## Calculated density of states near the Fermi level and substitution energy of point defects in crystals that contain cobalt

For 6 point defects in crystals that contain cobalt, the density of states near the Fermi level and substitution energy given below were calculated with PBEsol, using Quantum ESPRESSO.

| crystal | crystal structure | defect | DOS within 0.4 eV of the Fermi level (states/eV per atom) | substitution energy (eV) |
|---|---|---|---|---|
| NbCo2 | cubic Laves | Ta-doped, cell of 24 atoms | 1.488 | −0.19 |
| YCo4B | P6/mmm | Hf-doped, cell of 36 atoms | 1.083 | −0.13 |
| TaCo2 | cubic Laves | Fe-doped, cell of 24 atoms | 1.356 | −0.03 |
| YCo2Ge2 | I4/mmm | Fe-doped, cell of 25 atoms | 0.673 | 0.22 |
| Al6Co | I4/mmm | Mn-doped, cell of 35 atoms | 0.464 | 0.79 |
| CoNiSi4 | P4/mmm | In-doped, −1% biaxial strain in the (001) plane, cell of 24 atoms | 0.219 | 1.92 |

Ta-doped NbCo2 has the highest density of states near the Fermi level in the table, 1.488 states/eV per atom. The lowest value, 0.219 states/eV per atom, belongs to In-doped CoNiSi4. In general, the substitution energy is lower where the density of states near the Fermi level is higher. Fe-doped TaCo2 and Hf-doped YCo4B are one exception. Fe-doped TaCo2 has the higher density of states near the Fermi level of the two, 1.356 states/eV per atom compared with 1.083 states/eV per atom, while its substitution energy, −0.03 eV, is higher than that of Hf-doped YCo4B, −0.13 eV.

Defect energies are stated for neutral defects, with the pure elements as the reservoir for atoms added or removed.